We calculate the mean nearest-neighbour distance and band gap of 11 crystals that contain bismuth with HSE06, running the unnamed code, and collect the results in this table.

```
crystal,structure,mean nearest-neighbour distance (Å),band gap (eV)
NbBiO4,I4_1/a,1.96,4.12
Bi2SeO6,Ccce,1.94,3.58
LaBiO4,C2/c,2.10,2.67
Y3BiSe2O4,Amm2,2.42,2.53
Bi2SeO2,I4/mmm,2.50,1.13
Sr2ZnBiP,P2_1/m,2.65,0.78
Li2In4Bi2Se3S,C2,2.60,0.00
In2AgBiSe2,I-4m2,2.71,0.00
In4BiSb3,I4mm,3.00,0.00
In2AuBiSe2,I-4m2,2.69,0.00
Ba2SrCaAg4Bi4,C2/m,3.07,0.00
```

In most cases, a crystal whose band gap is larger has a smaller mean nearest-neighbour distance. NbBiO4 breaks the pattern relative to Bi2SeO6. Its band gap is larger (4.12 eV against 3.58 eV), while its mean nearest-neighbour distance is larger (1.96 Å against 1.94 Å). The mean nearest-neighbour distance ranges from 1.94 Å for Bi2SeO6 to 3.07 Å for Ba2SrCaAg4Bi4.